### Work function and density of states near the Fermi level of films with (100) faces

The table lists the work function and density of states near the Fermi level of 7 films with (100) faces, as calculated with LDA in SIESTA. All structures had been relaxed beforehand, with r2SCAN.

```
crystal,crystal structure,film,work function (eV),DOS within 0.2 eV of the Fermi level (states/eV per atom)
SrAl4(100),I4/mmm,13.2 Å,3.4,0.3
GaIn2Te3(100),C2/m,6.4 Å,4.8,0.4
CoNiSi2(100),P2_1,8.8 Å,5.1,0.7
Zn3Ru(100),I4/mmm,3.7 Å,3.6,0.7
Hf2Si(100),I4/mcm,6.5 Å,2.7,0.8
Ti2In5(100),P4/mbm,9.9 Å,3.8,1.0
TiW3(100),C2/m,4.5 Å,4.6,1.4
```

No clear relation between work function and density of states near the Fermi level is seen in this table. The work function of CoNiSi2(100), 5.1 eV, is the largest value in the table. At the other end, 2.7 eV is obtained for Hf2Si(100).